**Results for films that contain palladium: minimum direct gap and ionisation energy**

For 6 films that contain palladium, the minimum direct gap and ionisation energy were calculated in CP2K at the PBE level and are listed in the table. Structure relaxation was done earlier, with PBEsol.

```
crystal	crystal structure	film	minimum direct gap (eV)	ionisation energy (eV)
PdPtTe4(001)	P2_1/c	6.6 Å	0.41	4.332
PdPtSe2S2(001)	P2_1/c	11.2 Å	0.26	5.093
PdPtSe4(010)	P2_1/c	5.9 Å	1.03	5.170
PdSeS(001)	P2_1/c	5.8 Å	0.77	5.188
PdPtS2(110)	Pmm2	12.1 Å	0.22	5.293
PdS2(010)	Pbca	5.6 Å	0.81	5.524
```

PdS2(010) has the highest ionisation energy, at 5.524 eV. PdPtTe4(001) has the lowest, at 4.332 eV. Knowing the minimum direct gap of a crystal in this table says little about its ionisation energy.